Minimum direct gap and lattice parameter a for crystals of space group P-4m2 that contain oxygen

For 9 crystals of space group P-4m2 that contain oxygen, I calculated the minimum direct gap and lattice parameter a with LDA, using Quantum ESPRESSO. The values are collected below.

\begin{tabular}{lrr}
\hline
crystal & minimum direct gap (eV) & a (Å) \\
\hline
Zn3CdO4 & 0.2 & 3.24 \\
ZrGeO4 & 1.2 & 3.41 \\
YTaO4 & 2.8 & 3.53 \\
ZrHfO4 & 4.3 & 3.55 \\
ZrSiO4 & 2.4 & 3.30 \\
NbAlO4 & 2.3 & 3.35 \\
TaAlO4 & 3.1 & 3.36 \\
ScTaO4 & 2.9 & 3.46 \\
MgZnO2 & 2.0 & 3.21 \\
\hline
\end{tabular}

MgZnO2 shows the smallest lattice parameter a (3.21 Å), and ZrHfO4 the largest (3.55 Å). The minimum direct gap and the lattice parameter a broadly rise together. Crystals with a larger minimum direct gap mostly also have a larger lattice parameter a. Compare ZrSiO4 with ZrGeO4. The minimum direct gap is 2.4 eV for ZrSiO4 and 1.2 eV for ZrGeO4, so it is larger for ZrSiO4, yet the lattice parameter a of ZrSiO4, 3.30 Å, is smaller than the 3.41 Å of ZrGeO4. Averaged over the 3 crystals that contain tantalum, the lattice parameter a is 3.45 Å. For the rest of the table the mean is 3.34 Å.